Calculated net spin moment per atom and degree of spin polarisation near the Fermi level for crystals of three elements

This entry records net spin moment per atom and degree of spin polarisation near the Fermi level of 11 crystals of three elements. The values were calculated with AM05, using SIESTA 5.4.2. These calculations used structures relaxed previously with PBEsol. The mean atomic mass was not calculated but followed from the formula.

```
crystal         structure  net moment per atom (μB)  degree of spin polarisation (%)  mean atomic mass (u)
FeCo2Pt              Pmm2                       1.6                            55.00                  92.2
CrAuTe2             P-3m1                       0.8                            30.49                 126.0
CrCuTe2             P-3m1                       0.8                            66.97                  92.7
Mn2AsP             Pmc2_1                       0.7                            51.70                  53.9
NbCrO4              I-4m2                       0.5                            69.63                  34.8
VAlO3                 R32                       0.4                            99.98                  25.2
LaVO3                R-3c                       0.4                            90.05                  47.6
La2CrO4            I4/mmm                       0.3                            48.66                  56.3
TiOF                 R-3m                       0.3                            91.87                  27.6
CaNiF3   cubic perovskite                       0.2                            80.82                  31.2
HfVO4                R-3m                       0.2                           100.00                  48.9
```

In degree of spin polarisation near the Fermi level, the table spanned 30.49 % (CrAuTe2) to 100.00 % (HfVO4). Where the degree of spin polarisation near the Fermi level was higher, the mean atomic mass was mostly lower. HfVO4 and CaNiF3 did not fit the tendency. HfVO4 had the higher degree of spin polarisation near the Fermi level, 100.00 % against 80.82 %, and still the higher mean atomic mass, 48.9 u against 31.2 u. Crystals that contain vanadium, 3 in all, averaged 96.68 % in degree of spin polarisation near the Fermi level, against 61.89 % for the remaining ones.